For 16 crystals that contain indium I computed the effective electron mass, minimum direct gap and mean nearest-neighbour distance with LDA in CP2K 2026.2, and the results are collected in the table below. Unlike the other columns, the mean atomic mass is simply worked out from the formula.

\begin{tabular}{lrrrrr}
\hline
crystal & structure & electron mass (mₑ) & minimum direct gap (eV) & mean nearest-neighbour distance (Å) & mean atomic mass (u) \\
\hline
Al2GaInSb4 & Cm & 0.05 & 0.5 & 2.648 & 90.69 \\
GaIn3P4 & Amm2 & 0.05 & 0.5 & 2.437 & 67.26 \\
InB5P3N3 & Amm2 & 0.10 & 0.3 & 1.633 & 25.32 \\
Ga3InSe3S & P3m1 & 0.10 & 0.5 & 2.454 & 74.12 \\
Ga3InS4 & P3m1 & 0.16 & 1.2 & 2.365 & 56.53 \\
ScIn3N4 & Pc & 0.17 & 0.9 & 2.109 & 55.68 \\
AlGaInN3 & Cm & 0.18 & 1.4 & 1.933 & 42.26 \\
ScIn2BN4 & Cm & 0.19 & 0.7 & 1.827 & 42.68 \\
GaInSeS & Pmn2\_1 & 0.20 & 1.2 & 2.433 & 73.89 \\
In2PBr & R3m & 0.22 & 1.2 & 2.674 & 85.13 \\
Al2In2BN5 & R3m & 0.22 & 0.9 & 1.820 & 36.44 \\
YAl2InN4 & P3m1 & 0.23 & 1.4 & 1.969 & 39.21 \\
Al3InN4 & Cm & 0.26 & 2.4 & 1.904 & 31.47 \\
YInAg2S4 & I-4 & 0.26 & 1.3 & 2.478 & 68.46 \\
Sc4InN5 & R-3m & 0.35 & 1.3 & 2.224 & 36.47 \\
GaInCu2O4 & P-3m1 & 0.46 & 1.1 & 1.889 & 46.95 \\
\hline
\end{tabular}

On the whole, a larger effective electron mass goes along with a larger minimum direct gap in this set. One pair that goes against the trend is GaInCu2O4 and AlGaInN3. The effective electron mass is 0.46 mₑ for GaInCu2O4 and 0.18 mₑ for AlGaInN3, while the minimum direct gap is 1.1 eV and 1.4 eV, so the minimum direct gap of GaInCu2O4 is smaller despite its larger effective electron mass. The mean effective electron mass is 0.12 mₑ over the 3 crystals that contain phosphorus and 0.22 mₑ over the others.